## Distance to the site's neighbours and change in volume per atom of point defects in crystals that contain silicon: calculated values

This exercise uses calculated data for 19 point defects in crystals that contain silicon. The table gives distance to the site's neighbours and change in volume per atom, obtained with PBEsol in VASP.

```
crystal    crystal structure                                             defect  mean distance to neighbours (Å)  change in volume (%)
MgSiO3                  C2/c                                            4.17% N                             1.69                   0.7
ZrHfSi2O8              I-4m2                         Ti-doped, cell of 36 atoms                             1.78                   2.0
Si                       R-3    3.12% C, −1% biaxial strain in the (0001) plane                             1.99                  −1.4
TaSiC2                  P3m1                          N-doped, cell of 32 atoms                             2.01                  −0.6
Si7SnC8                  R3m                                            4.17% N                             2.02                  −0.6
Si3Ge3C2                Pmm2                                            8.33% B                             2.02                  −3.4
Si2GeC                 P-4m2                                             25% Al                             2.05                   1.9
Si3Ge                   Cmcm                          B-doped, cell of 32 atoms                             2.08                  −2.8
SiC                 wurtzite                         Sn-doped, cell of 48 atoms                             2.10                   1.9
SiSnC2                  P3m1                         Sb-doped, cell of 32 atoms                             2.17                   2.4
WSiC2                   P3m1                         Bi-doped, cell of 32 atoms                             2.19                   3.5
Mg2SiSnN4                I-4                                              25% S                             2.30                  17.8
VPtSi           half-Heusler                                           12.5% Al                             2.54                   0.4
Si4C                   I-4m2                                           12.5% Sb                             2.54                   6.7
Ni3Si                   R-3m  4.17% Au, +1.2% biaxial strain in the (111) plane                             2.55                   1.3
CoNi3Si8                Cmmm                                           12.5% Ge                             2.56                   2.2
Ti2SiGe                P-6m2                                           12.5% As                             2.57                   0.0
TiSi                    Cmmm                         Ni-doped, cell of 32 atoms                             2.68                  −1.0
BaSi2                   Pnma                         In-doped, cell of 24 atoms                             2.80                   0.9
```

Sorting by the distance to the site's neighbours does not put the change in volume per atom in any clear order. The two quantities appear unrelated here. Of all the crystals, In-doped BaSi2 has the largest distance to the site's neighbours, with 2.80 Å. At the other end stands MgSiO3 with 4.17% N, with 1.69 Å.